# Point defects in crystals that contain tin: calculated defect formation energy and density of states near the Fermi level

What follows is a table of 15 point defects in crystals that contain tin together with their defect formation energy and density of states near the Fermi level, each value calculated with LDA in GPAW 26.7.0.

\begin{tabular}{lrrrr}
\hline
crystal & crystal structure & defect & defect formation energy (eV) & DOS within 0.4 eV of the Fermi level (states/eV per atom) \\
\hline
SiGe7Sn4 & P3m1 & Sn-on-Ge antisite (site 1 of 7), cell of 36 atoms & 0.272 & 0.2 \\
Ta3SnS6 & P6\_3/mcm & Ta-on-Sn antisite, cell of 40 atoms & -0.501 & 0.3 \\
Si3Ge4Sn & P3m1 & Si interstitial, cell of 33 atoms & 1.732 & 0.1 \\
SiGe6Sn & P3m1 & Si vacancy, cell of 31 atoms & 1.002 & 0.2 \\
SiSn & Cm & Sn vacancy (site 4 of 4), cell of 31 atoms & 1.333 & 0.2 \\
Si3GeSnC3 & P3m1 & Si vacancy (site 1 of 3), cell of 31 atoms & 4.045 & 0.2 \\
Si3Ge3Sn2C2 & R3m & Ge-on-Sn antisite (4-fold site), cell of 30 atoms & -0.712 & 0.2 \\
CuSnO2 & Pm & Sn vacancy (site 2 of 3), cell of 23 atoms & 2.512 & 0.3 \\
CaCdSn & P-62m & Sn vacancy (next to 6 Ca and 3 Cd), cell of 26 atoms & 1.913 & 0.2 \\
SiGe10Sn & Pm & Ge vacancy (site 7 of 10), cell of 23 atoms & 1.885 & 0.2 \\
Ge3Sn & P3m1 & Ge vacancy (next to 1 Ge and 3 Sn), cell of 35 atoms & 1.123 & 0.2 \\
GeSn3C2 & I-4m2 & Sn vacancy (2-fold site), cell of 29 atoms & 0.840 & 0.2 \\
CuSn & NiAs type & O interstitial, cell of 33 atoms & -0.761 & 0.3 \\
Si2GeSn & P3m1 & H interstitial, cell of 33 atoms & 0.702 & 0.1 \\
SrAg2Sn2 & I4/mmm & Sr-on-Sn antisite, cell of 25 atoms & 0.907 & 0.3 \\
\hline
\end{tabular}

In this table, density of states near the Fermi level and defect formation energy show no clear relation to each other.

Here the defects carry no charge, and their energies are stated relative to exchanging atoms with the pure elements.